## Results for crystals of two elements: density, volume per atom and minimum direct gap

This table gives calculated values, not measured ones: the density, volume per atom and minimum direct gap of 9 crystals of two elements, obtained with r2SCAN+rVV10 in the unnamed code. The formula alone fixes the mean atomic mass, so this column is not a calculated result.

| crystal | structure | density (g/cm³) | mean atomic mass (u) | volume per atom (Å³) | minimum direct gap (eV) |
|---|---|---|---|---|---|
| SnO | Pnma | 5.8 | 67.4 | 19.30 | 2.4 |
| InAs | wurtzite | 5.6 | 94.9 | 28.12 | 0.2 |
| Y2O3 | R-3c | 5.2 | 45.2 | 14.44 | 5.1 |
| In2Se3 | Pnma | 5.2 | 93.3 | 30.01 | 1.2 |
| SiGe3 | P-4m2 | 4.7 | 61.5 | 21.85 | 0.8 |
| BaI2 | R-3m | 4.3 | 130.4 | 50.51 | 4.3 |
| BAs | Fmm2 | 3.8 | 42.9 | 18.95 | 0.9 |
| GeO2 | C222_1 | 3.7 | 34.9 | 15.60 | 4.2 |
| Si4Sn | R3m | 3.4 | 46.2 | 22.67 | 0.5 |

The largest volume per atom belongs to BaI2 (50.51 Å³), the smallest to Y2O3 (14.44 Å³). In general, the volume per atom rises with the mean atomic mass, although not in every case. Counter to this tendency, the volume per atom of SnO (19.30 Å³) is smaller than that of Si4Sn (22.67 Å³), even though the mean atomic mass of SnO is higher (67.4 u vs 46.2 u).